Gathered in the table are 11 crystals of space group P3m1, together with their mean nearest-neighbour distance and density as calculated with LAMMPS using rigid-ion Morse. The mean atomic mass given in the table is not a calculated result but follows directly from the chemical formula.

<table>
<tr><th>crystal</th><th>mean atomic mass (u)</th><th>mean nearest-neighbour distance (Å)</th><th>density (g/cm³)</th></tr>
<tr><td>Ti3SiO8</td><td>24.97</td><td>1.7072</td><td>1.919</td></tr>
<tr><td>Ti3GeO8</td><td>28.69</td><td>1.7544</td><td>2.105</td></tr>
<tr><td>Ti3SnO8</td><td>32.53</td><td>1.7925</td><td>2.194</td></tr>
<tr><td>ZrSi2GeO8</td><td>29.00</td><td>1.6585</td><td>2.243</td></tr>
<tr><td>ZrSiGe2O8</td><td>32.71</td><td>1.6960</td><td>2.412</td></tr>
<tr><td>GeSn3O8</td><td>46.40</td><td>1.8311</td><td>2.883</td></tr>
<tr><td>Mg3ZnSiGeO8</td><td>26.21</td><td>1.7746</td><td>3.953</td></tr>
<tr><td>MgCoO2</td><td>28.81</td><td>1.9832</td><td>3.979</td></tr>
<tr><td>MgZn4O5</td><td>36.58</td><td>1.9657</td><td>5.186</td></tr>
<tr><td>Ba2SrZr2SnO9</td><td>53.83</td><td>2.2404</td><td>6.218</td></tr>
<tr><td>Ba2SrZrSn2O9</td><td>55.66</td><td>2.2253</td><td>6.550</td></tr>
</table>

The data suggest that the mean nearest-neighbour distance is generally larger in crystals whose density is higher. One pair that goes against it is ZrSi2GeO8 and Ti3SiO8. Although ZrSi2GeO8 has the higher density, 2.243 g/cm³ compared with 1.919 g/cm³, its mean nearest-neighbour distance of 1.6585 Å is smaller than the 1.7072 Å of Ti3SiO8. Along the series Ti3SiO8 1.7072 Å, Ti3GeO8 1.7544 Å, Ti3SnO8 1.7925 Å, where only one element changes down a group of the periodic table, the mean nearest-neighbour distance rises at every step.